We calculated the elastic constant C44, elastic constant C12, elastic constant C13 and minimum optical phonon frequency of 11 crystals that contain sulfur using Stillinger-Weber as implemented in LAMMPS, and the results are collected in the following table.

<table>
<tr><th>crystal</th><th>structure</th><th>C44 (GPa)</th><th>C12 (GPa)</th><th>C13 (GPa)</th><th>min. optical phonon at Γ (cm⁻¹)</th></tr>
<tr><td>ZnCd7Te4S4</td><td>R3m</td><td>24.35</td><td>34.5</td><td>34.7</td><td>23.9</td></tr>
<tr><td>Cd4HgS5</td><td>P3m1</td><td>34.49</td><td>37.9</td><td>34.1</td><td>24.5</td></tr>
<tr><td>Zn5HgTeS5</td><td>P3m1</td><td>19.38</td><td>61.4</td><td>88.5</td><td>29.1</td></tr>
<tr><td>Zn5CdTe5S</td><td>P3m1</td><td>21.49</td><td>44.2</td><td>39.6</td><td>29.4</td></tr>
<tr><td>Hg4Se3S</td><td>P3m1</td><td>18.03</td><td>43.5</td><td>39.2</td><td>32.1</td></tr>
<tr><td>Cd7Se3S4</td><td>R3m</td><td>34.08</td><td>33.8</td><td>30.1</td><td>33.9</td></tr>
<tr><td>Cd6TeSe2S3</td><td>P3m1</td><td>30.16</td><td>34.1</td><td>30.8</td><td>35.1</td></tr>
<tr><td>ZnCd5Se4S2</td><td>P3m1</td><td>29.43</td><td>37.3</td><td>31.6</td><td>35.7</td></tr>
<tr><td>Zn2Cd3SeS4</td><td>R3m</td><td>33.57</td><td>46.2</td><td>42.8</td><td>48.6</td></tr>
<tr><td>Cd4TeS3</td><td>P-4m2</td><td>38.06</td><td>28.5</td><td>38.8</td><td>66.7</td></tr>
<tr><td>Cd3SeS2</td><td>P3m1</td><td>35.12</td><td>33.8</td><td>30.1</td><td>70.3</td></tr>
</table>

The elastic constant C44 is highest for Cd4TeS3 (38.06 GPa) and lowest for Hg4Se3S (18.03 GPa). Across the table, the elastic constant C12 generally runs opposite to the elastic constant C44: where the elastic constant C44 is higher, the elastic constant C12 is usually lower. For Cd4HgS5 and Cd6TeSe2S3 the tendency does not hold. With 34.49 GPa, the elastic constant C44 of Cd4HgS5 is higher than the 30.16 GPa of Cd6TeSe2S3, yet its elastic constant C12, 37.9 GPa, is higher than 34.1 GPa. An additional exception appears for Zn2Cd3SeS4 and ZnCd7Te4S4, where the higher elastic constant C44 belongs to Zn2Cd3SeS4 (33.57 GPa, as opposed to 24.35 GPa) even though the elastic constant C12 of Zn2Cd3SeS4 is higher (46.2 GPa compared with 34.5 GPa). The 3 crystals that contain mercury have a mean elastic constant C44 of 23.97 GPa, while the remaining ones average 30.78 GPa.